We calculate band gaps for 10 crystals that contain selenium with rSCAN, running VASP 6.6.1, and list the results below. Before these calculations, another method, PBE, relaxes the crystal structures. The column of mean atomic mass comes from the chemical formula alone.

```
crystal        structure  band gap (eV)  mean atomic mass (u)
Ti3SeS2            P-6m2          0.000                    48
Sc2Se2S            P-6m2          0.377                    56
MnCu2SnSe2S2        Fmm2          0.000                    65
Y2Se2S             P-6m2          1.187                    74
La2Se2S            P-6m2          1.505                    94
GaAuSeS       I2_12_12_1          0.000                    94
Gd2Se2S            P-6m2          0.847                   101
ZnSn2Te2Se          P3m1          0.366                   106
Sn2TeSe             R-3m          0.000                   111
GePb5Se2S4          C2/m          0.610                   116
```

- The band gap climbs steadily down the group: Sc2Se2S 0.377 eV, Y2Se2S 1.187 eV, La2Se2S 1.505 eV. Only one element differs between neighbours.
- The mean atomic mass and the band gap vary here without any clear connection.
- For the 3 entries that contain tin, the mean band gap comes to 0.122 eV. The other entries give 0.647 eV.